## Crystals that contain carbon: elastic constant C12 and elastic constant C11

The elastic constant C12 and elastic constant C11 of 14 crystals that contain carbon are shown below. They were computed with UPET 0.3.1 at the PET-OMat-S level.

| crystal | C12 (GPa) | C11 (GPa) |
|---|---|---|
| Ta4NbC4 (I4/m) | 172.72 | 505.23 |
| ZrSi6C7 (I-4m2) | 28.16 | 423.53 |
| GaFe3C (Pm-3m) | 92.41 | 416.25 |
| TiSi4C5 (R3m) | 98.35 | 407.92 |
| V8Al2C3N3 (P3m1) | 109.99 | 398.30 |
| VMnC (I-4m2) | 72.59 | 379.59 |
| HfSiC2 (P-4m2) | 58.60 | 307.04 |
| VCrSiC (R3m) | 100.07 | 290.92 |
| Nb3P2C (R32) | 118.40 | 286.85 |
| TaC (zinc blende) | 189.09 | 280.40 |
| HfTaC2 (P-6m2) | 232.56 | 279.90 |
| HfSiSnC (P3m1) | 62.99 | 144.28 |
| Si2Ge5C3 (R3m) | 66.05 | 139.36 |
| Ge4SnC (P3m1) | 42.14 | 86.44 |

Knowing the elastic constant C11 of a crystal in this table says little about its elastic constant C12. Among these crystals, the elastic constant C11 is highest for Ta4NbC4 and lowest for Ge4SnC. The values are 505.23 GPa and 86.44 GPa.